Calculated maximum shift of a host atom, gap between filled and empty levels and defect formation energy for titanium interstitials

Using VASP with r2SCAN, I calculated the maximum shift of a host atom, gap between filled and empty levels and defect formation energy of 7 titanium interstitials, as listed below.

| crystal | crystal structure | defect | max. shift of a host atom (Å) | gap between filled and empty levels (eV) | defect formation energy (eV) |
|---|---|---|---|---|---|
| Cd2SnO4 | Pbam | Ti interstitial, cell of 29 atoms | 1.034 | 0.07 | 1.80 |
| BaTiSi3O9 | P-6c2 | Ti interstitial, cell of 29 atoms | 0.292 | 0.08 | 3.13 |
| HfTiAl4O10 | Amm2 | Ti interstitial, cell of 49 atoms | 0.302 | 0.15 | 2.00 |
| ZrTi2GeO8 | Cm | Ti interstitial, cell of 37 atoms | 0.664 | 0.37 | 0.68 |
| Zr2HfTiO8 | I-4 | Ti interstitial, cell of 25 atoms | 0.232 | 0.42 | 1.60 |
| ZrTiPb2O6 | Pmm2 | Ti interstitial, cell of 31 atoms | 0.867 | 0.43 | 1.68 |
| Ta2O5 | Cmmm | Ti interstitial, cell of 29 atoms | 1.349 | 0.59 | 0.53 |

The gap between filled and empty levels and the defect formation energy tended to move in opposite directions: where the gap between filled and empty levels was larger, the defect formation energy was mostly lower. One exception was the Ti interstitial in ZrTiPb2O6: its gap between filled and empty levels was larger than that of the Ti interstitial in ZrTi2GeO8 (0.43 eV against 0.37 eV), yet its defect formation energy was higher (1.68 eV against 0.68 eV). I split the table into the 3 crystals that contain zirconium and the remainder. The mean gap between filled and empty levels was 0.41 eV for the first group and 0.22 eV for the second. Defect energies were computed for neutral defects, with atoms exchanged with the pure elements.